**Computed minimum direct gap and effective electron mass, crystals that contain tantalum**

This table holds the minimum direct gap and effective electron mass of 12 crystals that contain tantalum, calculated with r2SCAN+rVV10 in VASP. The structures were relaxed beforehand with PBEsol, not with the method used here.

```
crystal	structure	minimum direct gap (eV)	electron mass (mₑ)
TaNbN2	Imm2	0.85	0.471
Ba2ScTaO6	Pmm2	1.66	0.499
Cs2TaNbO6	P4/mmm	1.72	0.437
TaAlGe2O6	Fm-3m	2.36	0.288
KLiTa2O6	Pmm2	2.76	0.491
NaLiTa2O6	Pmm2	2.80	0.487
ScTaPb2O6	Pmm2	3.20	0.331
TaAl3O7	C222_1	3.49	1.044
Lu3TaO7	C222_1	3.85	1.343
Sc3TaO7	C222_1	3.99	1.539
Y3TaO7	C222_1	4.26	1.183
YTaO4	I4_1/a	5.13	1.866
```

As a rule in this table, a larger effective electron mass goes together with a larger minimum direct gap. One pair that does not fit is Ba2ScTaO6 (effective electron mass 0.499 mₑ, minimum direct gap 1.66 eV) and ScTaPb2O6 (effective electron mass 0.331 mₑ, minimum direct gap 3.20 eV). The effective electron mass of Ba2ScTaO6 is larger, and still its minimum direct gap is smaller. YTaO4 has the largest effective electron mass in the table, 1.866 mₑ, and TaAlGe2O6 has the smallest effective electron mass, 0.288 mₑ.